For 9 films that contain aluminium, the table gives mean nearest-neighbour distance, ionisation energy and band gap. The values come from r2SCAN calculations that I run in the unnamed code.

| crystal | crystal structure | film | mean nearest-neighbour distance (Å) | ionisation energy (eV) | band gap (eV) |
|---|---|---|---|---|---|
| GaAlP2(11-20) | P3m1 | 7.7 Å | 2.32 | 5.941 | 2.127 |
| ZnAlInO4(11-20) | R3m | 4.9 Å | 1.89 | 5.858 | 1.772 |
| AlGa3P2N2(010) | Cm | 8.8 Å | 2.01 | 5.551 | 1.720 |
| AlGaIn3Sb5(11-20) | R3m | 6.8 Å | 2.74 | 4.891 | 0.412 |
| Cs3AlF6(110) | Fm-3m | 13.0 Å | 2.15 | 6.787 | 5.885 |
| Al5As3P2(11-20) | R3m | 8.0 Å | 2.38 | 5.779 | 1.597 |
| AlGaAsN(11-20) | P3m1 | 5.3 Å | 2.01 | 5.227 | 1.253 |
| Al4GaP5(100) | Imm2 | 5.8 Å | 2.34 | 5.740 | 0.702 |
| Sc5AlN6(100) | C2/m | 13.2 Å | 2.15 | 3.439 | 0.498 |

Of all the crystals here, Cs3AlF6(110) comes out with the largest band gap (5.885 eV), while AlGaIn3Sb5(11-20) has the smallest (0.412 eV). I see a tendency for the ionisation energy to be higher in crystals whose band gap is larger. Compare AlGa3P2N2(010) with Al5As3P2(11-20). The band gap is 1.720 eV for AlGa3P2N2(010) and 1.597 eV for Al5As3P2(11-20). The ionisation energy is 5.551 eV and 5.779 eV. So AlGa3P2N2(010) has the larger band gap and yet the lower ionisation energy.